Calculations with EAM in LAMMPS 22 Jul 2025 gave the change in volume per atom and distance to the site's neighbours shown here for 9 point defects in crystals that contain nickel.

| crystal | crystal structure | defect | change in volume (%) | mean distance to neighbours (Å) |
|---|---|---|---|---|
| Ni5Pt2 | R-3m | 20% Fe | 0.4 | 2.570 |
| Fe3Ni2 | P4/mmm | 8.33% Co | -0.4 | 2.514 |
| FeCoNiPt | Pmmm | 12.5% Cu | 0.0 | 2.561 |
| Co3Ni4Pt | P4/mmm | 25% Cu | 0.6 | 2.575 |
| AlNi | R-3m | 25% Co | 2.9 | 2.620 |
| FeNi | P4mm | 6.25% Al | 1.1 | 2.568 |
| Fe4Ni7Pt5 | P-4m2 | 20% Ag | 2.9 | 2.627 |
| ZrNi3 | P6_3/mmc | Al-doped, cell of 24 atoms | 2.6 | 2.683 |
| Fe6Co5Ni | Pmmm | 16.7% Cu | 0.6 | 2.495 |

For the 3 entries that contain cobalt, the mean change in volume per atom is 0.4 %, compared with 1.6 % for all other entries. Crystals with a larger change in volume per atom tend to have a larger distance to the site's neighbours. An exception is Fe6Co5Ni with 16.7% Cu: its change in volume per atom is larger than that of FeCoNiPt with 12.5% Cu (0.6 % against 0.0 %), but its distance to the site's neighbours is smaller (2.495 Å against 2.561 Å).